The mean nearest-neighbour distance and Poisson's ratio of 14 crystals that contain tin were calculated with SevenNet-l3i5, using SevenNet 0.13.0, and are collected in the table. The mean atomic mass is fixed by the formula and is not an output of the calculations.

```
crystal    structure  mean nearest-neighbour distance (Å)  mean atomic mass (u)  Poisson's ratio
InW6Sn          Pm-3                               2.6276                167.07            0.366
GaAuPdSn        P3m1                               2.7012                122.96            0.453
MgSnPb4S6       P2/m                               2.8362                 97.01            0.302
CdSnAs2        P-4m2                               2.6782                 95.24            0.346
SnSe2          Fd-3m                               2.7532                 92.22            0.296
Sn2Se3S         R-3m                               2.6963                 84.40            0.287
Fe2RuSn        F-43m                               2.6662                 82.87            0.463
Ba2SnPbO6     P4/mmm                               2.2816                 69.66            0.244
RbLaSn2S6     P4/mmm                               2.7269                 65.42            0.318
Si6Ge5Sn        P31m                               2.4379                 54.20            0.278
Sr2RuSnO6     P4/mmm                               2.1735                 49.10            0.300
NaInSnO4      Pmc2_1                               2.1380                 45.79            0.252
Li2SnTeO6         R3                               1.9746                 35.62            0.233
SnSiO4          Cmmm                               1.8486                 35.13            0.262
```

Crystals with a higher mean atomic mass mostly have a higher Poisson's ratio as well. MgSnPb4S6 and Fe2RuSn go against this: MgSnPb4S6 has the higher mean atomic mass (97.01 u against 82.87 u), yet its Poisson's ratio is lower (0.302 against 0.463). At 0.463, the Poisson's ratio of Fe2RuSn is the highest in the table. That of Li2SnTeO6, 0.233, is the lowest.